For 15 point defects in crystals that contain nitrogen I have put together the maximum shift of a host atom and maximum atomic spin moment below. None of these numbers are measured. They come from PBEsol calculations run in VASP 6.6.1.

| crystal | crystal structure | defect | max. shift of a host atom (Å) | max. spin moment of an atom (μB) |
|---|---|---|---|---|
| GaAl3N4 | P-43m | N vacancy, cell of 31 atoms | 0.06 | 0.15 |
| ScAl2In3N6 | P3m1 | N vacancy (site 6 of 6), cell of 35 atoms | 0.16 | 0.08 |
| Si3Ge3N8 | P-6 | Ge vacancy, cell of 27 atoms | 0.19 | 0.60 |
| Si5GeN8 | Pm | Si-on-N antisite (site 8 of 8), cell of 28 atoms | 0.52 | 0.23 |
| AlGaIn2N4 | I-4 | In vacancy (site 1 of 2), cell of 31 atoms | 0.35 | 0.16 |
| Li14P2N6O3 | P-3 | N vacancy, cell of 24 atoms | 0.18 | 0.05 |
| AlBN2 | P3m1 | N vacancy (next to 1 Al and 3 B), −1% biaxial strain in the (0001) plane, cell of 35 atoms | 0.38 | 0.10 |
| Zr3Ge3N8 | R3 | Ge vacancy, cell of 27 atoms | 0.96 | 0.33 |
| Al2PN | R3m | P-on-Al antisite (4-fold site), cell of 28 atoms | 0.22 | 0.00 |
| Mg3H3N | Pm-3m | H vacancy, cell of 55 atoms | 0.03 | 0.02 |
| Fe3N | P6_322 | C interstitial, cell of 25 atoms | 0.08 | 2.01 |
| SiGe5N8 | Pm | Ge vacancy (site 3 of 5), cell of 27 atoms | 0.22 | 0.67 |
| GaInN2 | P-4m2 | N interstitial, cell of 33 atoms | 0.73 | 0.28 |
| BN | Cmc2_1 | B vacancy, −3% biaxial strain in the (10-10) plane, cell of 31 atoms | 0.14 | 0.43 |
| GaIn3N4 | P-43m | In vacancy, cell of 31 atoms | 0.18 | 0.42 |

Of the crystals in the table, the C interstitial in Fe3N has the largest maximum atomic spin moment (2.01 μB) and the P-on-Al antisite in Al2PN the smallest maximum atomic spin moment (0.00 μB). The maximum atomic spin moment does not follow the maximum shift of a host atom in any obvious way in this set.